The table lists the calculated minimum direct gaps of 7 crystals that contain oxygen, obtained with LDA in VASP 6.6.1. Prior to these calculations, the structures were relaxed with rVV10. Unlike the other columns, the mean atomic mass follows directly from the formula.

| crystal | mean atomic mass (u) | minimum direct gap (eV) |
|---|---|---|
| GePbO2 (P4/nmm) | 78 | 1.447 |
| Cd3PbO4 (I4mm) | 76 | 0.211 |
| BiSbAs2O8 (Pm) | 51 | 3.010 |
| ZnGeO2 (P2_1/m) | 43 | 1.543 |
| SnO (wurtzite) | 67 | 1.460 |
| NbPb2SbO6 (Pmm2) | 73 | 1.188 |
| H9C11O (P-1) | 7 | 1.912 |

Of all entries, BiSbAs2O8 has the largest minimum direct gap and Cd3PbO4 the smallest minimum direct gap, with 3.010 eV and 0.211 eV. In general, the mean atomic mass is lower for crystals whose minimum direct gap is larger. GePbO2 runs against this tendency: its minimum direct gap is larger than that of Cd3PbO4 (1.447 eV vs. 0.211 eV), but its mean atomic mass is higher (78 u vs. 76 u). Crystals that contain lead (3 in the table) average 0.949 eV in minimum direct gap, the others 1.981 eV.